For 8 crystals that contain oxygen, the densities given below were obtained from PBEsol calculations performed in VASP 6.6.1. The mean atomic mass is not a result of the calculations but follows directly from the chemical formula.

| crystal | mean atomic mass (u) | density (g/cm³) |
|---|---|---|
| HfNbO4 (P2_1) | 55.9 | 8.7 |
| La2VZnO6 (P4/mmm) | 49.0 | 7.0 |
| VSbO4 (P4/nbm) | 39.4 | 5.6 |
| ZrTiGe2O8 (I-4m2) | 34.4 | 5.1 |
| MgZn3O4 (P-43m) | 35.6 | 5.0 |
| LiTiV2O6 (Cm) | 25.3 | 4.1 |
| Li16Ta2P8O (R-3) | 27.3 | 2.9 |
| NaLiO2 (Cmcm) | 15.5 | 2.3 |

The data show a tendency for the mean atomic mass to be higher in crystals whose density is higher. The tendency does not hold for ZrTiGe2O8 relative to MgZn3O4: with 5.1 g/cm³ against 5.0 g/cm³, ZrTiGe2O8 has the higher density, but its mean atomic mass of 34.4 u is lower than that of MgZn3O4, 35.6 u. Averaged over the 3 crystals that contain lithium, the density is 3.1 g/cm³. For the remaining crystals, the mean is 6.3 g/cm³.